UPET 0.3.1 was used with PET-OMat-S to calculate the distance to the site's neighbours and change in volume per atom of 12 point defects in crystals that contain nitrogen. The table gives the results.

```
crystal    crystal structure                      defect  mean distance to neighbours (Å)  change in volume (%)
Al5GaP3N3                 Cm   S-doped, cell of 36 atoms                           2.3942                 4.024
Al5Ga3N8                  Pm  Sc-doped, cell of 32 atoms                           2.0761                 2.028
BN                  wurtzite                     6.25% C                           1.5790                 1.105
Ge3N4                 P6_3/m                     6.25% C                           1.8832                 0.993
AlGa5N6                   R3                     8.33% O                           2.0408                 0.863
Sc3InN4               I4/mmm                     6.25% C                           2.2860                 0.741
ScAl6GaN8               C2/m                     4.17% C                           2.0475                 0.565
Hf3N4                  I-43d                    8.33% Pd                           2.4007                 0.494
GaN              zinc blende  Mn-doped, cell of 32 atoms                           1.9813                 0.281
Ge2SnN4               P2_1/m  Al-doped, cell of 28 atoms                           1.8765                 0.145
Ga2InN3                 P3m1                    8.33% Ge                           1.9317                -0.301
Zr3CN2                 P-6m2                    5.56% Mo                           2.2489                -1.177
```

S-doped Al5GaP3N3 has the largest change in volume per atom in the table, at 4.024 %. Zr3CN2 with 5.56% Mo has the smallest, at -1.177 %. No clear trend links the change in volume per atom to the distance to the site's neighbours in these crystals. The mean change in volume per atom is 1.870 % for the 4 crystals that contain aluminium. It is 0.285 % for the remaining ones.